## Results for crystals of space group Ccce: volume per atom, lattice parameter c and lattice parameter b

The table lists the volume per atom, lattice parameter c and lattice parameter b of 9 crystals of space group Ccce, calculated with LDA in VASP 6.6.1.

```
crystal  volume per atom (Å³)   c (Å)    b (Å)
AuSn4                   24.25  6.3946  11.6693
PtPb4                   26.25  6.6230  11.9547
PtSn4                   22.97  6.3426  11.3517
Al4Pt                   17.20  5.4251  11.4495
Cd4Pt                   22.25  6.0230  12.2731
PdSn4                   23.00  6.3061  11.4328
InSn4                   26.81  6.7908  12.2576
PtSb4                   24.38  6.4079  12.0573
PtSi4                   14.99  5.5375   9.7932
```

The volume per atom generally follows the lattice parameter c: a larger lattice parameter c mostly comes with a larger volume per atom. PtSn4 has a larger lattice parameter c than PdSn4 (6.3426 Å against 6.3061 Å), yet its volume per atom is smaller: 22.97 Å³ against 23.00 Å³. A mean volume per atom of 21.34 Å³ holds for the 6 crystals that contain platinum, and a mean of 24.69 Å³ for all others.